### Table of calculated maximum atomic spin moment and density of states near the Fermi level for single layers

The table lists the calculated maximum atomic spin moment and density of states near the Fermi level of 7 single layers. All values were obtained with LDA (VWN) in FLEUR MaX-R8.1. Prior to these calculations, all structures had been relaxed with PBE.

```
crystal     max. spin moment of an atom (μB)  DOS within 0.2 eV of the Fermi level (states/eV per atom)
CrBi2Te2S2                              3.55                                                      0.555
CrSe2                                   2.30                                                      0.877
ZrTaMoTe6                               0.00                                                      0.627
ZrTaMoS6                                0.00                                                      0.659
ZrTaMoSe6                               0.00                                                      0.607
NiBi2Te2S2                              0.75                                                      0.688
VO2                                     0.39                                                      0.682
```

When the crystals are compared by density of states near the Fermi level, no consistent trend in the maximum atomic spin moment is observed. The mean maximum atomic spin moment amounts to 0.00 μB for the 3 crystals that contain molybdenum and to 1.75 μB for all other crystals in the table.